The electron affinity and ionisation energy shown for these 8 films with (001) faces come from AM05 calculations run in SIESTA 5.4.2. Structural relaxation preceded these calculations and used PBE.

| crystal | crystal structure | film | electron affinity (eV) | ionisation energy (eV) |
|---|---|---|---|---|
| LuNbO4(001) | P2/c | 10.5 Å | 4.014 | 7.2 |
| K2SnTe3(001) | Cmce | 13.3 Å | 3.861 | 5.0 |
| Si(001) | Cmcm | 12.8 Å, H-capped | 3.778 | 4.3 |
| Zr3HfO8(001) | Immm | 10.4 Å | 4.209 | 6.8 |
| Al4GeO8(001) | C2/m | 7.6 Å | 5.095 | 6.6 |
| TiO2(001) | Pnma | 9.0 Å | 3.770 | 6.2 |
| Ti2O3(001) | Pnma | 16.4 Å | 3.135 | 3.2 |
| Si2Ge(001) | C2/c | 9.7 Å, H-capped | 3.557 | 4.4 |

In most cases, a crystal with a larger electron affinity also has a higher ionisation energy. One exception is Al4GeO8(001). It has a larger electron affinity than LuNbO4(001), 5.095 eV against 4.014 eV, but a lower ionisation energy, 6.6 eV against 7.2 eV. With almost equal electron affinity, 3.778 eV for Si(001) and 3.770 eV for TiO2(001), the two differ clearly in ionisation energy: 4.3 eV against 6.2 eV.